### Computed Debye temperature, band gap and density for a set of crystals of three elements

Calculations with PBE+D3(BJ), carried out in CP2K 2026.2, gave the Debye temperature, band gap and density of 8 crystals of three elements shown in the table. Unlike the other columns, the mean atomic mass was derived from the chemical formula rather than from the calculations.

```
crystal          structure  elastic Debye temperature (K)  mean atomic mass (u)  band gap (eV)  density (g/cm³)
LiAgS         half-Heusler                         260.84                  49.0          0.597             4.77
AgAsS2                R-3m                         288.78                  61.7          0.191             5.54
CsPbF3    cubic perovskite                         207.13                  79.4          2.822             5.62
GeSn2C               P-4m2                         304.46                  80.5          0.000             6.00
LiAgTe        half-Heusler                         177.59                  80.8          0.802             5.84
Zn4Te3Se             P-43m                         229.09                  90.4          1.053             5.55
BaHgO2                R-3m                         155.94                  92.5          2.254             6.21
CdSnAs2              P-4m2                         211.02                  95.2          0.000             5.52
```

The highest Debye temperature in the set belonged to GeSn2C, at 304.46 K, while BaHgO2 had the lowest Debye temperature, at 155.94 K. Crystals with a higher Debye temperature generally had a smaller band gap, although the trend was not strict.

The trend was broken by LiAgS and CdSnAs2: although the Debye temperature was higher for LiAgS (260.84 K) than for CdSnAs2 (211.02 K), the band gap of LiAgS was larger, at 0.597 eV against 0.000 eV. For CsPbF3 and CdSnAs2, the Debye temperature was almost equal, 207.13 K versus 211.02 K, while the band gap was 2.822 eV for CsPbF3 and 0.000 eV for CdSnAs2.